## Calculated shear modulus and elastic constant C11 of crystals that contain hafnium

Calculated shear modulus and elastic constant C11 for 12 crystals that contain hafnium. Method: PET-OMat-S. Code: UPET.

| crystal | shear modulus (GPa) | C11 (GPa) |
|---|---|---|
| HfTa3C4 (Pm-3m) | 184.88 | 623 |
| HfSi5N8 (R-3m) | 192.85 | 556 |
| Hf3TiNb2N6 (P-3m1) | 128.88 | 430 |
| ZrHf4N5 (R-3m) | 135.06 | 419 |
| HfTaVN3 (P3m1) | 109.10 | 385 |
| HfIr2 (cubic Laves) | 93.67 | 348 |
| HfFe6Si6 (P6/mmm) | 87.36 | 275 |
| Hf2SiC (R-3m) | 67.67 | 269 |
| Hf3Co3Si2Ge (P-6) | 87.19 | 259 |
| HfTi5Ga4 (P4/m) | 64.76 | 214 |
| ZrHfGa6 (I4mm) | 51.32 | 159 |
| MgHfAg2Se4 (P-3m1) | 9.73 | 47 |

Crystals with a higher shear modulus mostly have a higher elastic constant C11 too. Not without exceptions. Not all pairs follow. For HfSi5N8, shear modulus is 192.85 GPa and elastic constant C11 is 556 GPa. For HfTa3C4, shear modulus is 184.88 GPa and elastic constant C11 is 623 GPa. So the higher shear modulus comes with the lower elastic constant C11 here. 4 crystals contain nitrogen. Their mean elastic constant C11 is 448 GPa. The others average 274 GPa.